**Calculated electronic permittivity and band gap of crystals that contain oxygen**

Calculations with PBEsol+D3(BJ) in Quantum ESPRESSO 7.5 provided the electronic permittivity and band gap for the 8 crystals that contain oxygen in the following table. Before these calculations, all structures had been relaxed with PBEsol.

```
crystal,structure,electronic relative permittivity,band gap (eV)
NaCu3O2,R-3m,6.07,1.3
SiO2,fluorite,4.37,1.9
CdAl2O4,spinel,3.78,2.7
MgGa2O4,spinel,3.71,3.3
SiO2,rutile,3.48,5.4
SiO2,I4_1/amd,3.27,6.1
SiO2,P3_221,2.49,5.7
SiO2,P3_121,2.49,5.7
```

There is a tendency for the band gap to be smaller where the electronic permittivity is higher. This does not hold for SiO2 (I4_1/amd) and SiO2 (P3_221). The electronic permittivity of SiO2 (I4_1/amd) is higher (3.27 against 2.49), while its band gap is larger (6.1 eV against 5.7 eV). Averaged over the 5 crystals that contain silicon, the band gap is 5.0 eV, compared with 2.4 eV for the rest.

Measured band gaps are usually larger than those obtained with PBEsol+D3(BJ).